The table we put together listed the Young's modulus, elastic constant C12 and Poisson's ratio of 12 crystals of space group I4/mmm, all calculated with PET-OMAD-S in UPET.

\begin{tabular}{lrrr}
\hline
crystal & Young's modulus (GPa) & C12 (GPa) & Poisson's ratio \\
\hline
Nb4CN2 & 309.55 & 115.88 & 0.295 \\
Sc2AlC2 & 233.74 & 74.62 & 0.193 \\
Ta2PtRu & 230.30 & 233.54 & 0.349 \\
TaAl3 & 202.63 & 114.33 & 0.224 \\
LaOs2Si2 & 193.72 & 100.84 & 0.266 \\
Hf3Pt4 & 171.50 & 145.68 & 0.323 \\
SrCo2Si2 & 165.04 & 62.33 & 0.187 \\
ZrPd2Si2 & 159.87 & 133.04 & 0.341 \\
Hf2Cu & 121.40 & 71.91 & 0.321 \\
Al4Ag3 & 89.61 & 62.27 & 0.343 \\
ZrCd3 & 79.90 & 56.31 & 0.338 \\
Sr2Hg & 33.41 & 11.78 & 0.229 \\
\hline
\end{tabular}

For elastic constant C12, the range ran from 11.78 GPa for Sr2Hg up to 233.54 GPa for Ta2PtRu. We saw Young's modulus follow elastic constant C12 in the main, so that a higher elastic constant C12 usually went with a higher Young's modulus. Take Hf3Pt4 and Sc2AlC2. Hf3Pt4 had a higher elastic constant C12 (145.68 GPa vs. 74.62 GPa) but a lower Young's modulus (171.50 GPa vs. 233.74 GPa), which went against the trend.